Calculated values only: maximum zone-centre phonon frequency without LO shift, Young's modulus and minimum optical phonon frequency of 13 crystals of space group Cm, obtained with LAMMPS at the Stillinger-Weber level. The column for mean atomic mass is taken from the formula of each crystal.

| crystal | max. phonon at Γ, no LO shift (cm⁻¹) | Young's modulus (GPa) | mean atomic mass (u) | min. optical phonon at Γ (cm⁻¹) |
|---|---|---|---|---|
| Zn3TeSeS | 428.18 | 90.5 | 72.5 | 91.41 |
| Zn3CdHg2Se6 | 322.22 | 68.0 | 98.6 | 44.83 |
| Zn2CdTe2Se | 306.24 | 66.1 | 96.2 | 70.26 |
| Zn2Cd3HgS6 | 433.65 | 84.9 | 71.7 | 67.16 |
| ZnCdHgS3 | 437.54 | 71.1 | 79.1 | 80.55 |
| Zn7HgSe2S6 | 460.04 | 83.4 | 63.0 | 53.59 |
| ZnCd6Te6Se | 257.49 | 55.1 | 113.2 | 47.79 |
| Zn4Te2SeS | 416.71 | 87.3 | 78.5 | 73.36 |
| Hg4TeSe2S | 332.01 | 48.6 | 140.0 | 43.41 |
| Cd3Hg2Te3S2 | 343.51 | 56.9 | 118.5 | 42.35 |
| Cd7HgSe8 | 256.54 | 74.8 | 101.2 | 64.86 |
| Cd5HgSe3S3 | 361.93 | 83.5 | 91.3 | 63.83 |
| Zn3Cd3Te5S | 388.79 | 58.9 | 100.3 | 48.91 |

Between Hg4TeSe2S (48.6 GPa) and Zn3TeSeS (90.5 GPa) lies the whole spread of Young's modulus in this table. Sorting by mean atomic mass puts the crystals roughly, but not strictly, in order of falling Young's modulus.

Zn4Te2SeS and Zn7HgSe2S6 go against this: Zn4Te2SeS has the higher mean atomic mass (78.5 u against 63.0 u), yet its Young's modulus is higher, 87.3 GPa against 83.4 GPa. Cd7HgSe8 is a further exception: its mean atomic mass of 101.2 u is higher than the 96.2 u of Zn2CdTe2Se, yet its Young's modulus, 74.8 GPa, is higher than that of Zn2CdTe2Se (66.1 GPa).